**Volume per atom, formation energy and lattice parameter c of crystals of space group P4_2**

For this report, 8 crystals of space group P4_2 were studied. Their volume per atom, formation energy and lattice parameter c, as calculated with PBE in VASP 6.6.1, are shown in the table. The mean atomic mass in the table is not a result of the calculations. It follows directly from the formula of each crystal.

| crystal | volume per atom (Å³) | formation energy (eV/atom) | c (Å) | mean atomic mass (u) |
|---|---|---|---|---|
| Pd2NCl | 19.8 | 0.33 | 6.07 | 65.6 |
| Pd2IN | 21.9 | 0.44 | 6.27 | 88.4 |
| Ni2NCl | 14.5 | 0.10 | 4.87 | 41.7 |
| TbMn2Ir2B4 | 11.7 | -0.54 | 3.94 | 77.4 |
| Pt2NCl | 21.0 | 0.38 | 5.96 | 109.9 |
| Pd2BrN | 20.7 | 0.38 | 6.21 | 76.7 |
| LaMn2Os2B4 | 12.1 | -0.41 | 3.96 | 74.7 |
| Cu2NCl | 16.9 | 0.36 | 5.34 | 44.1 |

The largest lattice parameter c is found for Pd2IN and the smallest for TbMn2Ir2B4, with values of 6.27 Å and 3.94 Å. There is a general tendency for the lattice parameter c and the volume per atom to rise together, so a larger lattice parameter c usually comes with a larger volume per atom. Pd2NCl departs from this tendency: its lattice parameter c is larger than that of Pt2NCl (6.07 Å against 5.96 Å), yet its volume per atom is smaller (19.8 Å³ against 21.0 Å³). The series Ni2NCl 4.87 Å, Pd2NCl 6.07 Å, Pt2NCl 5.96 Å changes only one element, which moves down a group of the periodic table. The lattice parameter c does not change in a single direction along it. If the table is split, the 3 crystals that contain palladium give a mean lattice parameter c of 6.18 Å, and the remaining crystals give 4.81 Å.

Volumes calculated with PBE tend to be slightly larger than measured, which makes the densities slightly too low.